For 12 crystals of space group R-3m, the band gap and width of the top valence band were computed with the unnamed plane-wave code using PBEsol. The values are collected in the table below.

| crystal | band gap (eV) | top valence band width (eV) |
|---|---|---|
| YOF | 5.0 | 0.6 |
| Ga2O3 | 2.9 | 0.6 |
| B6As | 2.6 | 0.9 |
| B6P | 2.4 | 0.9 |
| K2Sn2O3 | 1.0 | 1.8 |
| CuCrO2 | 0.9 | 1.9 |
| KTlS2 | 0.9 | 0.5 |
| ScTlO2 | 0.8 | 1.5 |
| CrAuO2 | 0.5 | 2.8 |
| RhAgO2 | 0.4 | 1.1 |
| CrAgO2 | 0.3 | 3.2 |
| TlBiS2 | 0.1 | 2.2 |

The width of the top valence band ranges from 0.5 eV for KTlS2 to 3.2 eV for CrAgO2. Broadly speaking, band gap and width of the top valence band move in opposite directions: the crystals whose band gap is larger mostly show a smaller width of the top valence band. Counter to this trend, the band gap of B6As (2.6 eV) is larger than that of KTlS2 (0.9 eV), and yet the width of the top valence band of B6As (0.9 eV) is larger than that of KTlS2 (0.5 eV). Taken together, the 3 crystals that contain chromium reach a mean width of the top valence band of 2.6 eV. For the remaining crystals the mean is 1.1 eV.